## Table of electronic permittivity, mean nearest-neighbour distance and Debye temperature for crystals that contain caesium

The electronic permittivity, mean nearest-neighbour distance and Debye temperature given here for 9 crystals that contain caesium are calculated values, obtained with PBE in Quantum ESPRESSO.

```
crystal	structure	electronic relative permittivity	mean nearest-neighbour distance (Å)	elastic Debye temperature (K)
CsCaF3	cubic perovskite	2.313	2.479	319.0
CsLi3F4	Pm-3m	2.138	2.580	308.3
CsNa3F4	Pm-3m	2.036	2.663	284.3
CsCdF3	cubic perovskite	2.608	2.463	263.0
CsSrF3	cubic perovskite	2.201	2.610	258.7
CsRbH2	P4/mmm	2.916	3.128	166.3
CsRbSr2Cl6	Amm2	2.559	3.002	163.7
CsSrCl3	Cmcm	2.580	3.024	159.0
CsRbSnBr6	F-43m	3.275	2.940	102.7
```

Values of Debye temperature extend from 102.7 K, calculated for CsRbSnBr6, up to 319.0 K, calculated for CsCaF3. In most cases, the Debye temperature is lower where the mean nearest-neighbour distance is larger. An exception is formed by CsRbH2 and CsRbSnBr6: CsRbH2 has the larger mean nearest-neighbour distance (3.128 Å against 2.940 Å), yet its Debye temperature is higher (166.3 K against 102.7 K). Averaged over the 5 crystals that contain fluorine, the Debye temperature is 286.7 K, compared with 147.9 K for the rest of the table.